**Fermi velocity and density of states near the Fermi level of crystals of space group R-3m**

For 8 crystals of space group R-3m, the Fermi velocity and density of states near the Fermi level given here were computed at the LDA level using VASP. All calculations start from structures relaxed with PBE. The mean atomic mass is not a calculated result but follows directly from the chemical formula.

```
crystal  mean atomic mass (u)  mean Fermi velocity (×10⁵ m/s)  DOS within 0.2 eV of the Fermi level (states/eV per atom)
Ni3Sn                    73.7                            1.73                                                      1.524
Ti2CN                    30.4                            5.84                                                      0.341
MnCoS2                   44.5                            2.83                                                      0.847
HfTiC2                   62.6                            5.60                                                      0.155
Zr2CN                    52.1                            8.00                                                      0.262
Al2AsP                   40.0                            7.09                                                      0.335
ZrMoN2                   53.8                            4.74                                                      0.557
Hf2CN                    95.7                            8.85                                                      0.232
```

The Fermi velocity is highest for Hf2CN and lowest for Ni3Sn, with values of 8.85 ×10⁵ m/s and 1.73 ×10⁵ m/s respectively. The densities of states near the Fermi level and Fermi velocities broadly run against each other: where the density of states near the Fermi level is higher, the Fermi velocity is mostly lower. Zr2CN and HfTiC2 run counter to this tendency. Zr2CN has the higher density of states near the Fermi level of the two, 0.262 states/eV per atom against 0.155 states/eV per atom, but a higher Fermi velocity, 8.00 ×10⁵ m/s against 5.60 ×10⁵ m/s. The series Ti2CN 5.84 ×10⁵ m/s, Zr2CN 8.00 ×10⁵ m/s, Hf2CN 8.85 ×10⁵ m/s shows the Fermi velocity increasing steadily as one element moves down its group.